Here I have collected density of states near the Fermi level, formation energy and band gap for 6 crystals of space group Cmc2_1. All values were calculated with PBE, using GPAW.

| crystal | DOS within 0.2 eV of the Fermi level (states/eV per atom) | formation energy (eV/atom) | band gap (eV) |
|---|---|---|---|
| MoAsP | 0.180 | -0.41 | 0.000 |
| WP2 | 0.185 | -0.40 | 0.000 |
| InCdAgSb2 | 0.371 | 0.05 | 0.000 |
| Co3Rh | 0.984 | 0.03 | 0.000 |
| Co3Ir | 1.117 | 0.01 | 0.000 |
| Co3Ru | 1.258 | 0.11 | 0.000 |

There is a tendency for formation energy and density of states near the Fermi level to go up together, with some exceptions. The tendency does not hold for InCdAgSb2 and Co3Ir. Although InCdAgSb2 has the higher formation energy, 0.05 eV/atom compared with 0.01 eV/atom, its density of states near the Fermi level of 0.371 states/eV per atom is lower than the 1.117 states/eV per atom of Co3Ir. With PBE, calculated band gaps tend to come out smaller than the measured values.